**A table of band gap, density, volume per atom and formation energy for crystals of space group R3m that contain sulfur**

We calculated the band gap, density, volume per atom and formation energy of 9 crystals of space group R3m that contain sulfur with PBE, using VASP, and collect the results here.

```
crystal     band gap (eV)  density (g/cm³)  volume per atom (Å³)  formation energy (eV/atom)
Mg2Cd3S5              1.6             3.65                  24.8                      −0.943
Zn5TeSe2S2            0.2             4.82                  23.3                      −0.654
Mo4SeS7               0.0             5.05                  18.8                      −0.617
Cd5TeSe2S2            0.0             5.12                  29.6                      −0.568
Be3Cd2TeS4            0.0             4.16                  20.3                      −0.559
NaAsSeS               0.9             3.93                  22.1                      −0.516
Zn5Pb2Te6S            0.0             5.68                  32.1                      −0.382
NaPSeS                0.6             3.35                  20.5                      −0.369
Hg5TeSe2S2            0.0             7.38                  30.4                      −0.141
```

In general, crystals with a higher density have a smaller band gap, although the relation is only approximate. One exception is Mg2Cd3S5, with a density of 3.65 g/cm³ and a band gap of 1.6 eV, compared with NaPSeS, with a density of 3.35 g/cm³ and a band gap of 0.6 eV. Its density is higher, but its band gap is larger. In this table, Hg5TeSe2S2 has the highest density, at 7.38 g/cm³, and NaPSeS the lowest, at 3.35 g/cm³. With PBE, calculated band gaps tend to come out smaller than measured values. PBE tends to give slightly larger volumes than measurements do, and hence slightly lower densities.